# Density and shear modulus of crystals that contain hafnium

We used MACE with MACE-MPA-0 to calculate the density and shear modulus of 10 crystals that contain hafnium. The table shows what came out.

```
crystal    structure  density (g/cm³)  shear modulus (GPa)
HfSi2PbO8      I-4m2              6.8                76.85
HfSi2           Fddd              8.1                86.67
HfCr3N4         Cmmm              8.5                78.15
ZrHfSiC       Pmc2_1              8.9                81.85
HfNbPb2O6     P4/mmm              9.2                55.66
CaHf2Pb2      P4/nmm              9.5                14.75
HfO2        fluorite             10.7               111.09
HfPtSi2       Pmn2_1             11.5                36.03
Hf4CuAg         C2/m             12.4                60.37
Hf3CN            R32             13.0               103.89
```

The density ranges from 6.8 g/cm³ for HfSi2PbO8 up to 13.0 g/cm³ for Hf3CN. The shear modulus and the density do not seem to be connected in any clear way here. The 3 crystals that contain lead have a mean density of 8.5 g/cm³, compared with 10.4 g/cm³ for the others.